The 11 point defects in crystals that contain niobium in the table below were treated with PBE in VASP, and their calculated maximum shift of a host atom and density of states near the Fermi level are listed.

```
crystal  crystal structure                                      defect  max. shift of a host atom (Å)  DOS within 0.4 eV of the Fermi level (states/eV per atom)
Nb3Sn                Pm-3n                Sn vacancy, cell of 31 atoms                          0.040                                                        1.2
Nb                     bcc            B interstitial, cell of 33 atoms                          0.466                                                        1.2
TaNbC2               P-6m2         Nb-on-Ta antisite, cell of 36 atoms                          0.008                                                        0.8
ZrNbF6               Fm-3m                Zr vacancy, cell of 31 atoms                          0.222                                                        0.6
NbCrC2                R-3m            O interstitial, cell of 29 atoms                          0.325                                                        0.5
Nb5Sb4                I4/m            O interstitial, cell of 28 atoms                          0.277                                                        0.5
Nb2InC            P6_3/mmc            N interstitial, cell of 33 atoms                          0.203                                                        0.5
NbMoN2                P3m1  Mo vacancy (site 1 of 2), cell of 31 atoms                          0.177                                                        0.4
TiNbN2               P-6m2                Ti vacancy, cell of 35 atoms                          0.102                                                        0.4
YNbSi4                Amm2                 Y vacancy, cell of 29 atoms                          0.219                                                        0.3
ZrNbC2                R-3m         Nb-on-Zr antisite, cell of 28 atoms                          0.042                                                        0.3
```

The B interstitial in Nb shows the largest maximum shift of a host atom (0.466 Å) and the Nb-on-Ta antisite in TaNbC2 the smallest (0.008 Å). The data show no consistent trend linking the density of states near the Fermi level to the maximum shift of a host atom.